## Fermi velocity and net spin moment per atom in a set of crystals of the CdI2 type

The Fermi velocity and net spin moment per atom tabulated here were calculated for 13 crystals of the CdI2 type. The calculations used PBE and were run in GPAW.

\begin{tabular}{lrr}
\hline
crystal & mean Fermi velocity (×10⁵ m/s) & net moment per atom (μB) \\
\hline
MnFe2 & 2.80 & 1.71 \\
Fe2Pt & 2.97 & 2.00 \\
Co2Ir & 3.11 & 1.20 \\
FeCo2 & 3.11 & 1.96 \\
Co2Ru & 3.14 & 1.00 \\
Co2Rh & 3.17 & 1.36 \\
Co2Pd & 3.68 & 1.27 \\
CoRu2 & 3.75 & 0.43 \\
CoGe2 & 3.77 & 0.10 \\
NiIr2 & 3.83 & 0.09 \\
Co2Cu & 3.98 & 1.09 \\
Mg2Co & 4.02 & 0.41 \\
Al2Co & 4.63 & 0.17 \\
\hline
\end{tabular}

On balance, a larger net spin moment per atom goes with a lower Fermi velocity in this set. One departure from the trend involves Co2Rh and Co2Ir. The net spin moment per atom is 1.36 μB for Co2Rh and 1.20 μB for Co2Ir, whereas the Fermi velocity is 3.17 ×10⁵ m/s and 3.11 ×10⁵ m/s respectively, so the Fermi velocity of Co2Rh is higher despite its larger net spin moment per atom. Of the crystals listed, Al2Co has the highest Fermi velocity, at 4.63 ×10⁵ m/s, and MnFe2 the lowest Fermi velocity, at 2.80 ×10⁵ m/s.